### A table of density of states near the Fermi level and mean nearest-neighbour distance for crystals that contain titanium

For 10 crystals that contain titanium, the table gives the density of states near the Fermi level and mean nearest-neighbour distance. These are calculated values, obtained with PBE in VASP 6.6.1. Unlike the other columns, the mean atomic mass is taken from the formula rather than calculated.

```
crystal     structure  DOS within 0.2 eV of the Fermi level (states/eV per atom)  mean atomic mass (u)  mean nearest-neighbour distance (Å)
TiB2           P6/mmm                                                        0.1                 23.16                                1.961
ZrTi2Cr2N5        R3m                                                        0.4                 36.10                                2.119
Ti3WSi4          Pmm2                                                        0.5                 54.97                                2.627
TiCrCN            R3m                                                        0.6                 31.47                                2.072
TiMo7           Im-3m                                                        0.6                 89.94                                2.733
TiZn2Co       Heusler                                                        0.6                 59.39                                2.592
TiMoSi2Ge2         C2                                                        0.5                 57.54                                2.564
TiWO4            Cmmm                                                        0.6                 49.28                                1.992
Zr2TiNbSi4       Pmm2                                                        0.5                 54.45                                2.641
TiCo4Mo         F-43m                                                        1.8                 63.26                                2.468
```

There is a tendency for the mean atomic mass and the mean nearest-neighbour distance to rise together, so a higher mean atomic mass usually comes with a larger mean nearest-neighbour distance. One exception is TiCo4Mo, with a mean atomic mass of 63.26 u and a mean nearest-neighbour distance of 2.468 Å, compared with Zr2TiNbSi4, with a mean atomic mass of 54.45 u and a mean nearest-neighbour distance of 2.641 Å. Its mean atomic mass is higher, but its mean nearest-neighbour distance is smaller. The mean nearest-neighbour distance spans from 1.961 Å for TiB2 to 2.733 Å for TiMo7. One caution: calculations of this type do not show which of these crystals can be made, and some of them exist only on paper.